The table below lists the formation energy and minimum direct gap of 9 crystals of space group Cm, as calculated with PBE in Quantum ESPRESSO 7.5. The mean atomic mass listed in the table is not a result of the calculations but follows directly from the chemical formula.

| crystal | formation energy (eV/atom) | mean atomic mass (u) | minimum direct gap (eV) |
|---|---|---|---|
| Ge6SnTe6Se | -0.1325 | 99.93 | 0.43 |
| Lu4Se3O3 | -2.7021 | 98.48 | 1.79 |
| AlGa2InAs4 | -0.3278 | 72.62 | 0.22 |
| AlGaIn3N5 | -0.2649 | 51.12 | 0.32 |
| ZrHfGe2O8 | -2.4446 | 45.25 | 3.14 |
| Sc3Zn2InO8 | -2.4985 | 36.32 | 2.26 |
| Al2GaP3 | -0.5596 | 36.10 | 1.72 |
| YAlO3 | -3.0824 | 32.78 | 3.61 |
| Sc2SiGeO7 | -2.8387 | 27.51 | 4.50 |

At the upper end of the range, Sc2SiGeO7 reaches a minimum direct gap of 4.50 eV. At the lower end stands AlGa2InAs4, with 0.22 eV. In general, the higher the formation energy, the smaller the minimum direct gap, with some exceptions. This does not hold for Ge6SnTe6Se and AlGa2InAs4. The formation energy is -0.1325 eV/atom for Ge6SnTe6Se and -0.3278 eV/atom for AlGa2InAs4, while the minimum direct gap is 0.43 eV and 0.22 eV, so the minimum direct gap of Ge6SnTe6Se is larger. Likewise, ZrHfGe2O8 has a higher formation energy than Lu4Se3O3 (-2.4446 eV/atom and -2.7021 eV/atom, respectively), while the minimum direct gap of ZrHfGe2O8, 3.14 eV, is larger than the value of 1.79 eV found for Lu4Se3O3. Taking separately the 5 crystals that contain oxygen, one obtains a mean minimum direct gap of 3.06 eV. The other crystals give a mean of 0.67 eV.